### Calculated transverse speed of sound, density and Young's modulus of crystals of space group Pmm2

In this table you will find 17 crystals of space group Pmm2. I computed their transverse speed of sound, density and Young's modulus with PET-OMat-S, running UPET.

```
crystal      transverse speed of sound (km/s)  density (g/cm³)  Young's modulus (GPa)
Hf3Ta5N8                                3.352            14.58                    419
Fe2Ni4PdPt                              2.800            10.90                    210
NiPd2Rh                                 2.433            11.09                    175
MnFe2Co7Pt2                             2.448            11.17                    175
CoCu                                    2.707             8.97                    175
FeCoNi                                  2.751             8.68                    168
RuMoSiGe                                2.633             8.80                    166
Ti3MoSi4                                3.575             4.91                    165
TaAgIrMo                                1.923            14.84                    152
MgGaB2C2                                4.008             3.56                    146
Al4NiCu2Rh                              2.832             6.31                    136
FeCoPd2                                 2.151             9.98                    127
AlGaIn2P4                               3.069             3.98                     95
Al6Sb3AsP2                              3.098             3.59                     87
Al6Sb3As2P                              2.976             3.74                     84
Cd4TeSe2S                               1.713             5.24                     41
SrCaAsI                                 1.064             3.01                     10
```

At one end of the range in Young's modulus stands Hf3Ta5N8 with 419 GPa, at the other SrCaAsI with 10 GPa. As a rough rule, the higher the Young's modulus, the higher the density, with some exceptions. Not every pair fits. For CoCu and TaAgIrMo the Young's modulus is 175 GPa and 152 GPa, the density 8.97 g/cm³ and 14.84 g/cm³, so CoCu has the lower density in spite of its higher Young's modulus. If I average the Young's modulus over the 3 crystals that contain arsenic, I get 60 GPa. For the rest the mean is 168 GPa.